Maximum atomic spin moment and gap between filled and empty levels of point defects in crystals that contain nitrogen

Below are maximum atomic spin moment and gap between filled and empty levels of 6 point defects in crystals that contain nitrogen. All values were calculated with WC using Quantum ESPRESSO 7.5. The crystal structures had been relaxed with PBEsol before these calculations.

```
crystal     crystal structure                                                               defect  max. spin moment of an atom (μB)  gap between filled and empty levels (eV)
LiH2N                     I-4                                            S-doped, cell of 32 atoms                             0.252                                      0.71
SiGe5N8                   I-4                           Ge vacancy (site 1 of 2), cell of 27 atoms                             0.470                                      0.00
Si2N2O                 Cmc2_1                                                                25% P                             0.323                                      0.74
BN                     Cmc2_1  Si-doped, +1% biaxial strain in the (11-20) plane, cell of 32 atoms                             0.106                                      0.15
La2Si3N4O3            P-42_1m                                                              16.7% B                             0.121                                      0.00
YInN2                    R-3m                                          Y vacancy, cell of 27 atoms                             0.280                                      0.00
```

The maximum atomic spin moment and the gap between filled and empty levels do not follow each other in any clear way here.